Using UPET at the PET-MAD-S 1.6 level, the volume per atom and density were worked out for 9 crystals that contain sodium, as the table shows. The average atomic mass came from the formula alone, not from the calculations.

```
crystal     structure  mean atomic mass (u)  volume per atom (Å³)  density (g/cm³)
NaBiO3            R-3                    56                 14.29              6.5
NaSn           P4/mmm                    71                 25.72              4.6
Na3LiS4         P-6m2                    26                 20.78              2.0
Rb3Na2Br5      I4/mmm                    70                 35.93              3.2
NaN3             R-3m                    16                 14.35              1.9
NaCNO             R3m                    16                 13.93              1.9
Na2Au3           Immm                   127                 22.53              9.4
BaNa3LuSe4      P-43m                    77                 32.98              3.9
Na3AsSe3        P2_13                    54                 25.17              3.6
```

Where the volume per atom was larger, the mean atomic mass was usually higher too. The tendency did not hold for Rb3Na2Br5 and Na2Au3. Although Rb3Na2Br5 had the larger volume per atom, 35.93 Å³ against 22.53 Å³, its mean atomic mass was lower (70 u against 127 u). The largest volume per atom belonged to Rb3Na2Br5 (35.93 Å³), the smallest to NaCNO (13.93 Å³).